Crystals that contain arsenic: densities of states near the Fermi level

The densities of states near the Fermi level listed here for 6 crystals that contain arsenic are calculated values (RPBE, VASP). Structures were relaxed beforehand with LDA. The mean atomic mass is given by the formula rather than calculated.

```
crystal,DOS within 0.2 eV of the Fermi level (states/eV per atom),mean atomic mass (u)
Cu3AuAs2 (P-4m2),0.343,89.6
Cu3PdAs2 (P-4m2),0.343,74.5
LaPd2As2 (I4/mmm),0.306,100.3
Cu3PtAs2 (P-4m2),0.368,89.3
GaInSbAs (P3m1),0.086,95.3
NiCu3As2 (P-4m2),0.394,66.5
```

The highest density of states near the Fermi level belongs to NiCu3As2, at 0.394 states/eV per atom, and the lowest density of states near the Fermi level to GaInSbAs, at 0.086 states/eV per atom. A higher mean atomic mass generally goes with a lower density of states near the Fermi level here, though not in every case. The tendency fails for LaPd2As2 compared with GaInSbAs. Its mean atomic mass is higher (100.3 u against 95.3 u), but its density of states near the Fermi level is higher (0.306 states/eV per atom against 0.086 states/eV per atom).